**Films with (0001) faces, calculated surface energy, mean nearest-neighbour distance and minimum direct gap**

Listed here are 11 films with (0001) faces and their surface energy, mean nearest-neighbour distance and minimum direct gap, each value calculated by VASP with PBEsol.

```
crystal,crystal structure,film,surface energy (J/m²),mean nearest-neighbour distance (Å),minimum direct gap (eV)
CO2(0001),P3_121,7.7 Å,-0.72,1.3340,5.51
InCu3O2(0001),R-3m,6.5 Å,0.11,1.9146,0.89
K3Sb(0001),P6_3/mmc,16.0 Å,0.20,3.5193,0.55
Na3Sb(0001),P6_3/mmc,4.7 Å,0.30,3.0434,0.60
Te(0001),P3_121,11.9 Å,0.33,3.0493,0.50
Li3Bi(0001),P6_3/mmc,12.7 Å,0.37,2.7164,0.92
Li2MgPb(0001),P6_3/mmc,4.3 Å,0.42,2.7693,0.26
Y2O3(0001),P-3m1,17.7 Å,0.86,2.2596,4.26
LuOF(0001),R-3m,6.2 Å,1.13,2.2377,4.78
In2O3(0001),R-3c,12.1 Å,1.23,2.0907,1.28
Al2O3(0001),R-3c,10.9 Å,1.81,1.8083,4.85
```

Of all entries, CO2(0001) has the largest minimum direct gap, 5.51 eV, and Li2MgPb(0001) the smallest minimum direct gap, 0.26 eV. Crystals with a larger mean nearest-neighbour distance mostly have a smaller minimum direct gap, with some exceptions.

Compare Y2O3(0001) and InCu3O2(0001). Y2O3(0001) has a larger mean nearest-neighbour distance (2.2596 Å vs 1.9146 Å), but its minimum direct gap is larger: 4.26 eV vs 0.89 eV. For the 6 crystals that contain oxygen, mean minimum direct gap is 3.59 eV. For all others it is 0.57 eV.